Films with (10-10) faces: calculated ionisation energy, mean nearest-neighbour distance and surface energy

Consider the 9 films with (10-10) faces in the table below, whose ionisation energy, mean nearest-neighbour distance and surface energy have been obtained from PBEsol calculations run in the unnamed plane-wave code.

| crystal | crystal structure | film | ionisation energy (eV) | mean nearest-neighbour distance (Å) | surface energy (J/m²) |
|---|---|---|---|---|---|
| AlN(10-10) | wurtzite | 10.8 Å | 5.72 | 1.8397 | 2.3 |
| AlInO3(10-10) | P6_3/mmc | 5.6 Å | 6.07 | 1.8935 | 0.9 |
| ZnSnF6(10-10) | R-3 | 6.0 Å | 8.65 | 1.9193 | 0.5 |
| AlAgO2(10-10) | P6_3/mmc | 10.0 Å | 5.27 | 1.9314 | 1.0 |
| SrNiO3(10-10) | P6_3mc | 4.6 Å | 3.84 | 1.9902 | 0.7 |
| ThNa2F6(10-10) | P-62m | 5.2 Å | 7.57 | 2.2488 | 0.3 |
| LiAgCl2(10-10) | R-3m | 8.6 Å | 5.82 | 2.4158 | 0.3 |
| Zn2CdHg3Se3S3(10-10) | P31m | 18.5 Å | 5.56 | 2.4183 | 0.3 |
| AlGaInAs3(10-10) | P6_3mc | 10.6 Å | 4.87 | 2.4692 | 0.5 |

Broadly speaking, the crystals with a larger mean nearest-neighbour distance are those with a lower surface energy, though the link is a tendency rather than a rule. AlGaInAs3(10-10) and ThNa2F6(10-10) go against this tendency. AlGaInAs3(10-10) has the larger mean nearest-neighbour distance (2.4692 Å against 2.2488 Å), yet its surface energy is higher: 0.5 J/m² against 0.3 J/m².